I ran PET-OMat-S calculations in UPET for 11 crystals of space group P4/mmm, and the table gives the resulting elastic constant C44, formation energy and elastic constant C13.

| crystal | C44 (GPa) | formation energy (eV/atom) | C13 (GPa) |
|---|---|---|---|
| Cs2GePbI6 | 4.73 | -1.03 | 7 |
| SmTi2AlN | 42.21 | -0.76 | 40 |
| Al4CuIr | 44.84 | -0.35 | 95 |
| NiRuSi4 | 57.48 | -0.35 | 132 |
| TaNb3Co12 | 152.30 | -0.17 | 159 |
| In4CuAu | 23.65 | -0.14 | 41 |
| NbCo6W | 159.52 | -0.11 | 169 |
| Fe3Ni2Pt | 115.85 | -0.09 | 133 |
| MnCuTe2 | 9.41 | -0.03 | 29 |
| TiCu2W | 99.96 | 0.16 | 134 |
| Na2AgN | 7.15 | 0.18 | 11 |

The elastic constant C44 ranges from 4.73 GPa for Cs2GePbI6 to 159.52 GPa for NbCo6W. There is a general tendency for the elastic constant C44 to be higher in crystals whose elastic constant C13 is higher, with some departures. Compare In4CuAu with SmTi2AlN. The elastic constant C13 is 41 GPa for In4CuAu and 40 GPa for SmTi2AlN, so it is higher for In4CuAu, yet the elastic constant C44 of In4CuAu, 23.65 GPa, is lower than the 42.21 GPa of SmTi2AlN.